This table holds calculated Poisson's ratio, density and transverse speed of sound for 8 crystals of space group I4/mmm, obtained with LDA in the unnamed plane-wave code. LDA usually gives volumes slightly smaller than measured, and so densities slightly too high.

```
crystal        Poisson's ratio  density (g/cm³)  transverse speed of sound (km/s)
Hg3TeS2                 0.3554            9.927                              1.57
Cr2Pd5Pt                0.3125           12.587                              2.83
AlFe7                   0.2974            8.211                              3.61
Hf4CN2                  0.2718           13.756                              3.07
Sn2Pb2Se3S              0.2689            7.343                              2.12
Ba2SrCaTi4O12           0.2580            5.575                              4.54
WGe2                    0.1983           12.466                              3.48
WSi2                    0.1664           10.108                              4.51
```

For transverse speed of sound, the extremes were Ba2SrCaTi4O12 at 4.54 km/s and Hg3TeS2 at 1.57 km/s. Crystals with a higher transverse speed of sound mostly had a lower Poisson's ratio. A counterexample was AlFe7 compared with Sn2Pb2Se3S. Its transverse speed of sound of 3.61 km/s exceeded the 2.12 km/s of Sn2Pb2Se3S, but its Poisson's ratio of 0.2974 was higher than the 0.2689 of Sn2Pb2Se3S. With almost equal transverse speed of sound (4.54 km/s for Ba2SrCaTi4O12, 4.51 km/s for WSi2), the two differed clearly in Poisson's ratio, at 0.2580 and 0.1664.